**Table of basal-plane product of resistivity and mean free path and c-axis Drude plasma energy for crystals of space group I4/mmm**

The data cover 7 crystals of space group I4/mmm. Their basal-plane product of resistivity and mean free path and c-axis Drude plasma energy were computed in Quantum ESPRESSO 7.5 at the PBEsol level.

\begin{tabular}{lrr}
\hline
crystal & basal-plane product of resistivity and mean free path (×10⁻¹⁶ Ω m²) & c-axis Drude plasma energy (eV) \\
\hline
Li2PdH2 & 22.9 & 1.1 \\
MoSi2 & 58.7 & 2.8 \\
NbPd3 & 11.7 & 3.7 \\
AlTc2 & 9.7 & 4.3 \\
W3Mo2 & 7.2 & 7.7 \\
TaAs2 & 7.5 & 8.0 \\
CuAg2 & 8.2 & 8.7 \\
\hline
\end{tabular}

Among these crystals, the c-axis Drude plasma energy is highest for CuAg2 (8.7 eV). It is lowest for Li2PdH2 (1.1 eV). As a rule, a larger basal-plane product of resistivity and mean free path comes with a lower c-axis Drude plasma energy. The trend is clear but not strict. CuAg2 and W3Mo2 form an exception. The basal-plane product of resistivity and mean free path of CuAg2 is 8.2 ×10⁻¹⁶ Ω m², against 7.2 ×10⁻¹⁶ Ω m² for W3Mo2. The c-axis Drude plasma energy of CuAg2 is 8.7 eV, which is higher than the 7.7 eV of W3Mo2.